### Densities of crystals of three elements: calculated values

We calculated the densities of 10 crystals of three elements with PBEsol, running VASP, and the values are set out in the table below. The mean atomic mass was derived from the formula of each crystal rather than from the calculations.

```
crystal           structure  mean atomic mass (u)  density (g/cm³)
ScGaCl6                 R-3                  40.9            2.282
Ta3In2Se6             P-6m2                 113.3            7.999
CdHg7Te8              F-43m                 158.6            7.617
MgPbS3     cubic perovskite                  65.5            4.141
Ba2IrO4              I4/mmm                  75.8            8.269
Tl2PtS3                  Cm                 116.7            8.822
AlGa3Sb4              P-43m                  90.4            5.216
CsTl2H3                Cmmm                  90.8            6.647
Mg9Bi2Sb4              C2/m                  74.9            4.718
Mg3Cd5O8               R-3m                  47.7            6.762
```

The highest density in the table was that of Tl2PtS3, 8.822 g/cm³, and the lowest was that of ScGaCl6, 2.282 g/cm³. Crystals with a higher mean atomic mass tended to have a higher density as well. This did not hold for CdHg7Te8 and Ba2IrO4. The mean atomic mass of CdHg7Te8 was higher (158.6 u against 75.8 u), while its density was lower (7.617 g/cm³ against 8.269 g/cm³). The lower density of CdHg7Te8 came from the space its atoms occupied. Its volume per atom of 34.57 Å³ exceeded the 15.23 Å³ of Ba2IrO4 by enough to outweigh the heavier atoms of CdHg7Te8, as density is the mean atomic mass divided by that volume. The tendency was likewise broken by AlGa3Sb4 when set beside Mg3Cd5O8. Its mean atomic mass was higher, 90.4 u as opposed to 47.7 u for Mg3Cd5O8, while its density was lower, 5.216 g/cm³ as opposed to 6.762 g/cm³. The heavier atoms of AlGa3Sb4 did not make it the denser crystal. Its volume per atom was 28.78 Å³, while that of Mg3Cd5O8 was 11.71 Å³, and this difference in volume more than made up for the difference in mass. For Ba2IrO4 and Mg9Bi2Sb4, the mean atomic mass was almost the same (75.8 u and 74.9 u), while the density was not (8.269 g/cm³ and 4.718 g/cm³).